# Calculated values of lattice parameters a for a set of crystals with the fluorite structure

This table collects 14 crystals with the fluorite structure. Their lattice parameters a were calculated with VASP 6.6.1 at the PBEsol level. The mean atomic mass is not a calculated result. It follows directly from the formula.

| crystal | mean atomic mass (u) | a (Å) |
|---|---|---|
| MoTe2 | 117.0 | 6.56 |
| WS2 | 82.7 | 5.81 |
| LuH2 | 59.0 | 4.97 |
| BaF2 | 58.4 | 6.18 |
| CdF2 | 50.1 | 5.39 |
| AgO2 | 46.6 | 5.07 |
| ZrO2 | 41.1 | 5.07 |
| MoH2 | 32.7 | 4.37 |
| CuO2 | 31.8 | 4.77 |
| NbH2 | 31.6 | 4.52 |
| ZrH2 | 31.1 | 4.76 |
| OF2 | 18.0 | 4.86 |
| CO2 | 14.7 | 4.42 |
| BeH2 | 3.7 | 3.92 |

As a rule of thumb for this set, the larger the lattice parameter a, the higher the mean atomic mass, with some exceptions. One exception is OF2. Its lattice parameter a is larger than that of MoH2 (4.86 Å against 4.37 Å), yet its mean atomic mass is lower (18.0 u against 32.7 u). A further case is CdF2 compared with LuH2. Here CdF2 has the larger lattice parameter a, 5.39 Å against 4.97 Å, and still its mean atomic mass (50.1 u) is lower than that of LuH2 (59.0 u).